Values of surface energy and electron affinity for 11 films that contain sulfur are given below. They were computed with the unnamed code using PBEsol.

| crystal | crystal structure | film | surface energy (J/m²) | electron affinity (eV) |
|---|---|---|---|---|
| K2HfSb2S6(10-10) | P-3 | 17.6 Å | 0.42 | 2.6 |
| Zn2Cd2SeS3(11-20) | R3m | 4.0 Å | 0.34 | 3.7 |
| Zn2CdSe2S(11-20) | P3m1 | 6.0 Å | 0.44 | 3.9 |
| CaZrS3(010) | Pnma | 7.4 Å | 0.70 | 4.1 |
| ZnCdSeS(11-20) | R3m | 12.0 Å | 0.27 | 4.2 |
| Zn3Hg2S5(11-20) | R3m | 5.9 Å | 0.36 | 4.3 |
| CdSbS2Br(010) | C2/m | 7.8 Å | 0.30 | 4.3 |
| Cd3SeS2(11-20) | P-3m1 | 3.9 Å | 0.47 | 4.3 |
| PdSeS(010) | Pca2_1 | 5.9 Å | 0.39 | 4.5 |
| CdS(110) | zinc blende | 14.4 Å | 0.43 | 4.6 |
| CuSiAsS(11-20) | R3m | 7.5 Å | 0.62 | 4.8 |

The largest electron affinity in the table is that of CuSiAsS(11-20) (4.8 eV), the smallest that of K2HfSb2S6(10-10) (2.6 eV). There is no evident relation between electron affinity and surface energy among these crystals.